None of the values below were measured. The volume per atom and density of these 15 crystals of space group I4/mmm were calculated with PBEsol in the unnamed plane-wave code. The column for mean atomic mass is the exception here: it is read off the formula, not computed.

```
crystal   volume per atom (Å³)  density (g/cm³)  mean atomic mass (u)
Ir                        15.5            20.56                 192.2
Ba2Os                     31.1             8.26                 155.0
TlPd3                     16.1            13.49                 130.9
WGe2                      14.9            12.21                 109.7
BaNi2As2                  19.3             6.97                  80.9
TaSi2                     14.4             9.11                  79.0
Ga                        17.7             6.53                  69.7
HfC2                      11.1            10.07                  67.5
Co                        11.3             8.64                  58.9
Cr3As                     11.8             8.12                  57.7
HBr                       24.8             2.71                  40.5
MgO2                       9.4             3.33                  18.8
TiBe12                     8.5             2.36                  12.0
Li                        20.2             0.57                   6.9
H                         13.6             0.12                   1.0
```

Where the density is higher, the mean atomic mass is mostly higher too. HfC2 and Ba2Os go against this tendency. HfC2 has the higher density (10.07 g/cm³ against 8.26 g/cm³), yet its mean atomic mass is lower than that of Ba2Os: 67.5 u compared with 155.0 u. Heavier atoms would normally mean higher density, but Ba2Os is less dense than HfC2 because its atoms take up more room, 31.1 Å³ each against 11.1 Å³. Co and BaNi2As2 break the pattern too: Co has the higher density of the two (8.64 g/cm³ against 6.97 g/cm³), yet its mean atomic mass of 58.9 u is lower than the 80.9 u of BaNi2As2. The explanation is space. Each atom of BaNi2As2 occupies 19.3 Å³, compared with 11.3 Å³ in Co, and that more than offsets the greater mass of its atoms. Although Ba2Os and Cr3As share nearly the same density (8.26 g/cm³ and 8.12 g/cm³), they differ clearly in mean atomic mass, with 155.0 u and 57.7 u. Ir tops the list for density with 20.56 g/cm³, while H comes last with 0.12 g/cm³.